**Crystals that contain cadmium compared by mean nearest-neighbour distance, longitudinal speed of sound and transverse speed of sound**

Here we compare mean nearest-neighbour distance, longitudinal speed of sound and transverse speed of sound for 15 crystals that contain cadmium. The values come from calculations with PBE, run in the unnamed code.

```
crystal,mean nearest-neighbour distance (Å),longitudinal speed of sound (km/s),transverse speed of sound (km/s)
CdTe (zinc blende),2.8657,3.1,1.6
Cd2Sn2AsP3 (C2),2.5743,4.3,2.4
CrAlCdS4 (Imma),2.4440,5.7,3.0
CdO (rock salt),2.3838,4.9,2.4
CdHg2S3 (P3m1),2.5820,3.4,1.6
MnCdTe2 (I-42d),2.7737,3.2,1.6
V2MnCdO7 (C2),1.8007,5.1,2.2
Nb2ZnCdO7 (C2),1.9153,4.6,2.0
CdHgTeS (P-4m2),2.6769,3.1,1.5
ZnBe2Cd3Se5S (P3m1),2.4171,4.0,2.1
CdHgS2 (Pmn2_1),2.5733,3.5,1.7
ZnCdO2 (R3m),2.0430,4.8,2.1
Zn4Cd3HgSe8 (R3m),2.5339,3.7,1.9
CdHg2Te3 (P3m1),2.8730,2.8,1.4
YCd4AsO4 (P4/mmm),2.3414,4.4,2.2
```

Crystals with a higher transverse speed of sound mostly have a higher longitudinal speed of sound as well. The trend is not strict. Cd2Sn2AsP3 goes against this. Its transverse speed of sound is higher than that of ZnCdO2, 2.4 km/s against 2.1 km/s. Yet its longitudinal speed of sound is lower: 4.3 km/s against 4.8 km/s.

These results say nothing about whether the crystals can all be made. Some are known only on paper.